**Crystals of space group Pa-3 and their bulk modulus and transverse speed of sound**

The following table gives the bulk modulus and transverse speed of sound for 7 crystals of space group Pa-3. Every entry is the result of a PBEsol calculation performed with GPAW 26.7.0.

| crystal | bulk modulus (GPa) | transverse speed of sound (km/s) |
|---|---|---|
| InAs | 56.53 | 2.095 |
| SnO2 | 214.91 | 3.774 |
| GaAs | 68.72 | 2.715 |
| AlSb | 52.60 | 2.565 |
| AlAs | 72.17 | 3.231 |
| AlP | 86.74 | 4.374 |
| HfO2 | 256.42 | 3.209 |

The bulk modulus ranges from 52.60 GPa for AlSb to 256.42 GPa for HfO2. I find that bulk modulus and transverse speed of sound tend to rise together: where the bulk modulus is higher, the transverse speed of sound is usually higher as well. A counterexample: HfO2 (bulk modulus 256.42 GPa, transverse speed of sound 3.209 km/s) and AlP (bulk modulus 86.74 GPa, transverse speed of sound 4.374 km/s). The bulk modulus of HfO2 is higher, yet its transverse speed of sound is lower. The series AlP 86.74 GPa, AlAs 72.17 GPa, AlSb 52.60 GPa differs in a single element, taken from successive rows of one group, and the bulk modulus drops steadily along it.